## Films with (11-20) faces that contain phosphorus: calculated minimum direct gap, mean nearest-neighbour distance, ionisation energy and electron affinity

In the following table you will find 10 films with (11-20) faces that contain phosphorus together with their minimum direct gap, mean nearest-neighbour distance, ionisation energy and electron affinity. All of these numbers were calculated with r2SCAN in the unnamed plane-wave code.

\begin{tabular}{lrrrrrr}
\hline
crystal & crystal structure & film & minimum direct gap (eV) & mean nearest-neighbour distance (Å) & ionisation energy (eV) & electron affinity (eV) \\
\hline
SrCaCu2P2(11-20) & P-3m1 & 8.0 Å & 0.946 & 2.47 & 3.4 & 2.501 \\
CaCuP(11-20) & P6\_3/mmc & 6.0 Å & 0.792 & 2.45 & 4.2 & 3.417 \\
Ga2In3As3P2(11-20) & R3m & 4.1 Å & 2.180 & 2.42 & 5.5 & 3.567 \\
GaInP2(11-20) & P3m1 & 10.0 Å & 1.876 & 2.39 & 5.5 & 3.816 \\
Ga2InAs2P(11-20) & P3m1 & 4.1 Å & 2.117 & 2.38 & 5.6 & 3.550 \\
Al3As2P(11-20) & P3m1 & 8.0 Å & 1.761 & 2.38 & 5.8 & 4.171 \\
Ga5As2P3(11-20) & R3m & 7.9 Å & 1.893 & 2.35 & 5.4 & 4.026 \\
In5P3N2(11-20) & R3m & 5.8 Å & 0.841 & 2.28 & 5.2 & 4.479 \\
In2PN(11-20) & P3m1 & 5.8 Å & 0.879 & 2.21 & 5.3 & 4.558 \\
Al2PN(11-20) & P3m1 & 8.7 Å & 1.532 & 1.97 & 5.2 & 3.687 \\
\hline
\end{tabular}

I find the largest mean nearest-neighbour distance for SrCaCu2P2(11-20), 2.47 Å, and the smallest for Al2PN(11-20), 1.97 Å. A larger mean nearest-neighbour distance usually goes with a smaller electron affinity here. Compare Al3As2P(11-20) with Al2PN(11-20). Although Al3As2P(11-20) has the larger mean nearest-neighbour distance, 2.38 Å against 1.97 Å, its electron affinity of 4.171 eV is larger than that of Al2PN(11-20), 3.687 eV.